### Crystals of three elements: formation energy, mean nearest-neighbour distance and density

Calculations with SevenNet-l3i5, performed in SevenNet 0.13.0, provide the formation energy, mean nearest-neighbour distance and density of the 14 crystals of three elements gathered in the following table. The mean atomic mass simply reflects the formula of each crystal and is not a calculated result.

| crystal | structure | formation energy (eV/atom) | mean atomic mass (u) | mean nearest-neighbour distance (Å) | density (g/cm³) |
|---|---|---|---|---|---|
| TiSnS4 | Pc | -0.633 | 49.1 | 2.48 | 4.12 |
| KNbO3 | R3m | -2.448 | 36.0 | 2.09 | 4.37 |
| Sc2TeO2 | I4/mmm | -2.739 | 49.9 | 2.36 | 4.83 |
| SnSiO4 | P-42_1m | -2.011 | 35.1 | 1.85 | 5.73 |
| Mn2CdS4 | spinel | -0.569 | 50.1 | 2.47 | 4.09 |
| Zn5PbTe6 | P3m1 | -0.436 | 108.3 | 2.71 | 5.64 |
| PtIrSi | half-Heusler | -0.641 | 138.5 | 2.47 | 14.90 |
| CdSiO3 | C2/m | -1.872 | 37.7 | 1.82 | 5.67 |
| In2AsP | P3m1 | -0.227 | 83.9 | 2.61 | 4.97 |
| MgIn2O4 | spinel | -1.882 | 45.4 | 2.10 | 5.68 |
| Mg2SnO4 | spinel | -2.237 | 33.0 | 2.03 | 4.71 |
| SrCu2O3 | Pmmn | -1.333 | 43.8 | 2.03 | 5.34 |
| MgZn2O3 | C2 | -1.829 | 33.8 | 1.99 | 4.55 |
| GaInBi2 | P3m1 | 0.037 | 150.6 | 2.84 | 6.83 |

Among these crystals, GaInBi2 has the highest formation energy, at 0.037 eV/atom, while Sc2TeO2 has the lowest, at -2.739 eV/atom. A higher formation energy generally goes along with a higher mean atomic mass in this set. Not every pair follows this pattern. Although MgZn2O3 has a higher formation energy than Sc2TeO2, -1.829 eV/atom versus -2.739 eV/atom, its mean atomic mass of 33.8 u is lower than that of Sc2TeO2, which is 49.9 u. The 8 crystals that contain oxygen have a mean formation energy of -2.044 eV/atom, compared with -0.411 eV/atom for the rest. Although the formation energy of TiSnS4 (-0.633 eV/atom) is close to that of PtIrSi (-0.641 eV/atom), the mean atomic mass is quite different: 49.1 u for TiSnS4 against 138.5 u for PtIrSi.